**Crystals of space group Cmmm, with calculated shortest interatomic distance and band gap**

Values of shortest interatomic distance and band gap for 7 crystals of space group Cmmm. They were calculated in the unnamed code with PBEsol. The mean atomic mass is not a calculated result. It follows from the formula.

\begin{tabular}{lrrr}
\hline
crystal & shortest distance (Å) & mean atomic mass (u) & band gap (eV) \\
\hline
OsCl4 & 2.25 & 66.41 & 0.2 \\
Ta3O7F & 1.92 & 61.26 & 2.3 \\
FeCo & 2.41 & 57.39 & 0.0 \\
Li2MnBr4 & 2.65 & 55.49 & 1.5 \\
FeSbO4 & 1.96 & 40.27 & 1.1 \\
TiAl2 & 2.70 & 33.94 & 0.0 \\
Cr2AlB2 & 1.75 & 30.52 & 0.0 \\
\hline
\end{tabular}

For shortest interatomic distance, the top value is 2.70 Å, for TiAl2. The bottom value is 1.75 Å, for Cr2AlB2. In this table, shortest interatomic distance and band gap show no clear relation.